The table below lists the density of states near the Fermi level, maximum atomic spin moment and Fermi velocity of 6 crystals that contain titanium, as calculated with BLYP in SIESTA. The underlying structures are those obtained from an earlier relaxation with PBE. The column for mean atomic mass follows from the formula of each crystal and does not depend on the calculations.

```
crystal	structure	mean atomic mass (u)	DOS within 0.2 eV of the Fermi level (states/eV per atom)	max. spin moment of an atom (μB)	mean Fermi velocity (×10⁵ m/s)
TiCoNiAg	P4mm	68	0.35	0.000	2.62
TiAlCoNi	P4mm	48	0.86	0.562	2.62
TiAlP2	P-4m2	34	0.85	0.693	2.01
TiAlAs2	P-4m2	56	0.86	0.873	1.70
TiAl2Ni	I4/mmm	40	1.03	0.881	2.22
TiAlSb2	P-4m2	80	0.97	0.943	1.38
```

At the upper end of the range of maximum atomic spin moments stands TiAlSb2 with 0.943 μB, and at the lower end TiCoNiAg with 0.000 μB. A higher density of states near the Fermi level is usually accompanied by a larger maximum atomic spin moment in this table. Not every pair follows the trend. TiAlCoNi, whose density of states near the Fermi level is higher than that of TiAlP2 (0.86 states/eV per atom versus 0.85 states/eV per atom), has a maximum atomic spin moment of 0.562 μB, which is smaller than the 0.693 μB found for TiAlP2. For the 3 crystals that contain nickel, the maximum atomic spin moment averages 0.481 μB. The other crystals have a mean value of 0.836 μB.